**Calculated density and mean nearest-neighbour distance of crystals that contain tin**

The table lists the density and mean nearest-neighbour distance of 18 crystals that contain tin, which I calculated with rigid-ion Morse in LAMMPS 22 Jul 2025.

| crystal | structure | density (g/cm³) | mean nearest-neighbour distance (Å) |
|---|---|---|---|
| ZrSiGeSnO8 | I-4m2 | 5.35 | 1.7252 |
| SnO2 | rutile | 6.97 | 2.0394 |
| Si4GeSnO12 | C222 | 2.89 | 1.6262 |
| SnSiO4 | Ima2 | 2.32 | 1.7073 |
| Si2GeSnO8 | P-1 | 5.50 | 1.8254 |
| Sr2TiSnO6 | Fm-3m | 5.71 | 2.1378 |
| CaGeSnO5 | C2/c | 4.90 | 1.8564 |
| ZrSnO4 | I4_1md | 6.11 | 2.0634 |
| Si3SnO8 | Imm2 | 4.95 | 1.8159 |
| SnO2 | P6_222 | 3.47 | 1.9159 |
| GeSnO4 | P-6m2 | 2.86 | 1.7668 |
| GeSn3O8 | Pmmm | 6.81 | 1.9721 |
| CaSnO3 | P4mm | 5.29 | 2.1435 |
| ZrGeSn2O8 | Pm | 6.36 | 1.9821 |
| GeSnO4 | R-3m | 2.86 | 1.7668 |
| Sr2SnO4 | Cmce | 5.65 | 2.1638 |
| TiSn3O8 | P3m1 | 2.68 | 1.8597 |
| BaSc2SnO6 | R32 | 5.55 | 2.0720 |

In general, where the density is higher, the mean nearest-neighbour distance tends to be larger too. An exception to this tendency: ZrSiGeSnO8 has a density of 5.35 g/cm³, above the 2.68 g/cm³ of TiSn3O8, but its mean nearest-neighbour distance (1.7252 Å) is smaller than that of TiSn3O8 (1.8597 Å). I also see the tendency broken for GeSn3O8 against CaSnO3. With 6.81 g/cm³, GeSn3O8 has a higher density than CaSnO3 (5.29 g/cm³), while its mean nearest-neighbour distance (1.9721 Å) is smaller than that of CaSnO3 (2.1435 Å). The largest mean nearest-neighbour distance I found is that of Sr2SnO4 (2.1638 Å). The smallest mean nearest-neighbour distance is that of Si4GeSnO12 (1.6262 Å). For ZrSiGeSnO8 the density is 5.35 g/cm³ and the mean nearest-neighbour distance 1.7252 Å. For CaSnO3 the density is similar at 5.29 g/cm³, but the mean nearest-neighbour distance is clearly different at 2.1435 Å.